Crystals of four elements and their calculated degree of spin polarisation near the Fermi level and maximum atomic spin moment

The table lists the degree of spin polarisation near the Fermi level and maximum atomic spin moment of 17 crystals of four elements, as calculated with rev-vdW-DF2 in VASP. Structural relaxation was carried out in advance with PBEsol.

```
crystal	structure	degree of spin polarisation (%)	max. spin moment of an atom (μB)
Sr2ZrRuO6	I4/m	92.7	1.407
BaVSO2	Pmm2	74.3	0.727
CoNiCuPt	Pmmm	64.2	1.735
TiCdH3F3	Pmmm	63.8	0.376
Fe2CoNi3Pd2	C2/m	62.9	2.873
Mn3Ni3AsP2	P-6	62.9	2.286
La2AlFeO6	P4/mmm	59.6	1.998
AlCoNiCu	P4mm	52.8	1.443
Fe3CoNiPd	Amm2	50.8	2.726
MnHgTeSe	P3m1	44.3	4.161
FeCoNiPt	Pmmm	39.1	2.827
AlCoCuRu	P4mm	35.4	0.970
MnCoNiPt	Pmmm	33.9	2.831
CoNiPtRu	Pmmm	11.8	1.246
La2AlRuO6	P4/mmm	10.7	0.287
BaSrRu2O6	Imm2	9.7	1.162
Cr2Cu2AsP	P4mm	1.4	2.451
```

The degree of spin polarisation near the Fermi level ranges from 1.4 % for Cr2Cu2AsP to 92.7 % for Sr2ZrRuO6. For these crystals, the degree of spin polarisation near the Fermi level cannot be judged from the maximum atomic spin moment, as no clear trend is seen.